**Table of formation energy, density and mean nearest-neighbour distance for crystals that contain zirconium**

For 8 crystals that contain zirconium I calculated the formation energy, density and mean nearest-neighbour distance with PBE, running the calculations in VASP 6.6.1. The table lists the results.

| crystal | structure | formation energy (eV/atom) | density (g/cm³) | mean nearest-neighbour distance (Å) |
|---|---|---|---|---|
| ZrTi3O8 | Cmmm | −3.11 | 4.5 | 1.978 |
| Sr2Zr2Te3O3 | Pmmm | −1.75 | 5.2 | 2.589 |
| Ba3SrZr4O12 | Pm | −3.29 | 5.9 | 2.245 |
| ZrAlNi | P-62m | −0.66 | 6.1 | 2.587 |
| Zr2HfSe6 | I4/mmm | −1.00 | 6.5 | 2.846 |
| Zr2AuSbO6 | P4/mmm | −1.97 | 7.1 | 2.215 |
| Zr2HfSnPb4O12 | I4mm | −2.24 | 8.5 | 2.159 |
| ZrPtSi2 | Pmma | −0.68 | 8.5 | 2.574 |

On the whole, a larger mean nearest-neighbour distance goes with a higher formation energy in this table. Compare Sr2Zr2Te3O3 with ZrPtSi2. With 2.589 Å against 2.574 Å, Sr2Zr2Te3O3 has a larger mean nearest-neighbour distance, yet its formation energy of −1.75 eV/atom is lower than the −0.68 eV/atom of ZrPtSi2. Ba3SrZr4O12 and Zr2HfSnPb4O12 also go against the tendency. Ba3SrZr4O12 has the larger mean nearest-neighbour distance (2.245 Å against 2.159 Å), yet its formation energy of −3.29 eV/atom is lower than that of Zr2HfSnPb4O12, which is −2.24 eV/atom.